# Ionisation energy and effective hole mass for a set of sheets that contain hydrogen

For this exercise we took 6 sheets that contain hydrogen and calculated their ionisation energy and effective hole mass with rev-vdW-DF2, using VASP 6.6.1. The results are in the table.

```
crystal	form	ionisation energy (eV)	hole mass (mₑ)
GeH	single layer	5.06	0.09
MgH2O2	3 layers	4.59	1.01
Si3H	2 layers	4.82	0.22
NiH2O2	3 layers	2.60	1.13
ScHO2	2 layers	5.47	0.77
As3H5O10	single layer	7.95	4.03
```

In this set of crystals, the ionisation energy told us little about the effective hole mass. We saw no clear pattern between them. Looking down the effective hole mass column, we found the largest value for As3H5O10 (4.03 mₑ) and the smallest for GeH (0.09 mₑ).